## Crystals of 5 elements, effective electron mass and band gap

Below are 6 crystals of 5 elements with their effective electron mass and band gap. All values were calculated in VASP 6.6.1 at the optB88-vdW level. Structures were relaxed beforehand with PBEsol.

```
crystal        structure  electron mass (mₑ)  band gap (eV)
Zn4In2CuAgSe8       Amm2                0.04           0.32
YAl2Ga2InN6           Cm                0.20           1.66
YAl3Ga3InN8           Pm                0.23           1.97
SrLiHfBiO6         F-43m                0.36           1.73
ZrHfTiGeO8            Pm                0.93           1.93
Li4TaNb2BiO12         R3                2.41           1.99
```

Range of effective electron mass: from 0.04 mₑ for Zn4In2CuAgSe8 up to 2.41 mₑ for Li4TaNb2BiO12. There is a general tendency here for a larger effective electron mass to go with a larger band gap.

Compare SrLiHfBiO6 with YAl3Ga3InN8: SrLiHfBiO6 has the larger effective electron mass (0.36 mₑ against 0.23 mₑ) but the smaller band gap (1.73 eV against 1.97 eV). Mean effective electron mass: 0.16 mₑ for the 3 crystals that contain indium, 1.23 mₑ for the rest.